**Data on volume per atom and effective electron mass for crystals of space group Pm that contain nitrogen**

Listed below are 17 crystals of space group Pm that contain nitrogen with their volume per atom and effective electron mass, as obtained from PBEsol calculations in GPAW. Mean atomic mass: obtained from the formula, not computed.

```
crystal        volume per atom (Å³)  mean atomic mass (u)  electron mass (mₑ)
MgZn2Al2Si3N8                10.471                  25.3                 0.3
ZnAl2SiN4                    10.463                  25.4                 0.3
Si3Ge3N8                     11.521                  29.6                 0.4
ZnAl2GeN4                    10.994                  31.0                 0.2
Si3Ge2SnN8                   12.055                  32.9                 0.4
Si2SnN4                      12.066                  33.0                 0.4
Si2Ge3SnN8                   12.477                  36.1                 0.3
ZnAl2SnN4                    11.920                  36.8                 0.2
HfSi3Ge2N8                   12.066                  37.1                 0.4
HfSi3GeSnN8                  12.527                  40.4                 0.4
HfGe5N8                      13.220                  46.7                 0.3
Ge3Sn3N8                     14.251                  49.0                 0.2
Zn6WMoN8                     11.975                  49.0                 1.5
HfGe2N4                      13.817                  54.3                 0.3
Hf3SiGe2N8                   14.152                  58.6                 0.4
NbZn2BiN4                    13.059                  61.1                 0.6
Hf2GeN4                      14.755                  69.4                 0.4
```

Across the table, the volume per atom ranges from 10.463 Å³ for ZnAl2SiN4 to 14.755 Å³ for Hf2GeN4. The table shows a tendency for the mean atomic mass to be higher in crystals whose volume per atom is larger. An exception is Si2Ge3SnN8: its volume per atom is larger than that of Zn6WMoN8 (12.477 Å³ against 11.975 Å³), but its mean atomic mass is lower (36.1 u against 49.0 u). In ZnAl2SiN4 10.463 Å³, ZnAl2GeN4 10.994 Å³, ZnAl2SnN4 11.920 Å³, only one element changes, and the volume per atom increases with each step down its group.